**Electron affinity and band gap for single layers**

For 10 single layers, the table shows electron affinity and band gap. These are results of PBEsol calculations run in the unnamed code.

| crystal | electron affinity (eV) | band gap (eV) |
|---|---|---|
| ZrHf2SeS5 | 5.2 | 0.928 |
| Bi2Sb4TeSe8 | 5.0 | 0.542 |
| InClO | 4.9 | 2.761 |
| PdPtBrCl3 | 4.9 | 1.273 |
| GaBiS3 | 4.7 | 1.322 |
| Sc2Sb4Te9 | 4.2 | 0.737 |
| PbSe | 3.3 | 1.137 |
| CaHI | 2.7 | 3.789 |
| CaHBr | 2.7 | 4.059 |
| CaHCl | 2.6 | 3.757 |

ZrHf2SeS5 has the largest electron affinity in the table, at 5.2 eV, and CaHCl the smallest, at 2.6 eV. Crystals with a larger electron affinity mostly have a smaller band gap. Not every pair follows the tendency. InClO has a larger electron affinity than PbSe (4.9 eV and 3.3 eV), but its band gap is larger (2.761 eV and 1.137 eV). The 3 crystals that contain calcium have a mean electron affinity of 2.7 eV. The others average 4.6 eV.